**Minimum direct gap and electron affinity in films with (010) faces**

The table below lists 12 films with (010) faces. For each crystal it gives the minimum direct gap and electron affinity. All values were calculated with LDA in VASP. All structures had been relaxed in advance. That relaxation used PBEsol, a different method.

| crystal | crystal structure | film | minimum direct gap (eV) | electron affinity (eV) |
|---|---|---|---|---|
| TiO2(010) | Pbca | 4.6 Å | 3.349 | 5.1 |
| Ge2BiSbTe5(010) | Cm | 6.1 Å | 0.780 | 4.0 |
| TaVO5(010) | P2_1/m | 3.7 Å | 1.804 | 5.4 |
| SrCaH4(010) | – | 14 Å, H at the surface | 2.692 | 1.4 |
| HfSnO4(010) | Cmmm | 6.8 Å | 2.630 | 5.3 |
| AgAuSe2(010) | – | 8 Å, Ag at the surface | 0.267 | 4.6 |
| Ge2SnSe3(010) | Cm | 6.0 Å | 0.593 | 4.3 |
| AlIn4As2P3(010) | Cm | 8.3 Å | 1.173 | 4.2 |
| Si2GeC(010) | Cm | 6.8 Å | 0.430 | 4.9 |
| GeSnO4(010) | Cmmm | 9.8 Å | 0.973 | 6.6 |
| Al2GaIn2As5(010) | Cm | 8.3 Å | 1.242 | 4.3 |
| CaAgSb(010) | Pnma | 9.1 Å | 0.323 | 3.6 |

Does the minimum direct gap depend on the electron affinity here? The table gives no clear sign of it. Which crystal has the largest minimum direct gap? The answer is TiO2(010), with 3.349 eV. The smallest minimum direct gap is found for AgAuSe2(010), with 0.267 eV.